The table below lists the volume per atom and net spin moment per atom of 13 crystals that contain oxygen. I calculated all values with r2SCAN+rVV10 in the unnamed plane-wave code.

```
crystal        structure  volume per atom (Å³)  net moment per atom (μB)
Ir3WO8              Immm                10.777                      0.10
MgCd3Cu2O6          P31m                13.675                      0.17
Sr3ZnFe2O6        P4/mmm                13.516                      0.62
La2AlFeO6          Fm-3m                11.347                      0.50
SrMnWO6             P312                13.124                      0.33
Cu4SiGeSn2O12         R3                 9.937                      0.20
TiTa2CrO8           Imm2                10.999                      0.33
NiH2O2              C2/m                 7.504                      0.00
La2ZrCoO6          Fm-3m                12.905                      0.30
MgMnW2O8              P2                11.048                      0.42
Co2As2O7            C2/m                11.780                      0.55
SrCo3O4            Pm-3m                11.345                      1.12
Fe2CoO4           spinel                10.687                      1.86
```

As far as this table goes, the volume per atom does not follow the net spin moment per atom in any recognisable way. Of the crystals in the table, 3 contain strontium. Their mean volume per atom is 12.662 Å³, while the others average 11.066 Å³. I find the largest volume per atom for MgCd3Cu2O6, 13.675 Å³, and the smallest for NiH2O2, 7.504 Å³.

Keep in mind that some of these crystals exist only on paper, and that these calculations do not show whether all of them can be made.